# Band gap and effective hole mass of crystals of space group Amm2 that contain oxygen

Calculations with r2SCAN, carried out in VASP, yielded the band gap and effective hole mass of the 6 crystals of space group Amm2 that contain oxygen shown in the table. The geometries were taken from an earlier relaxation with PBEsol. No calculation is involved in the mean atomic mass, which is given by the formula of each crystal.

\begin{tabular}{lrrr}
\hline
crystal & band gap (eV) & mean atomic mass (u) & hole mass (mₑ) \\
\hline
SrTaPbBiO6 & 1.702 & 78.1 & 0.66 \\
KHf2BiO6 & 4.071 & 70.1 & 1.75 \\
ZrTiPb2O6 & 2.631 & 64.9 & 0.57 \\
Sr3HfTiSnO9 & 3.262 & 50.1 & 1.29 \\
ZrHfSi2O8 & 3.562 & 37.8 & 1.49 \\
BaCaTi2O6 & 2.541 & 36.9 & 1.24 \\
\hline
\end{tabular}

Crystals with a larger band gap tend to have a larger effective hole mass as well. The tendency is not followed by ZrTiPb2O6 and SrTaPbBiO6. Although the band gap of ZrTiPb2O6 is larger (2.631 eV against 1.702 eV), its effective hole mass is smaller than that of SrTaPbBiO6 (0.57 mₑ against 0.66 mₑ). Averaged over the 3 crystals that contain hafnium, the band gap is 3.632 eV, compared with 2.291 eV for the rest of the table. The largest band gap in the table is found for KHf2BiO6 (4.071 eV), the smallest for SrTaPbBiO6 (1.702 eV).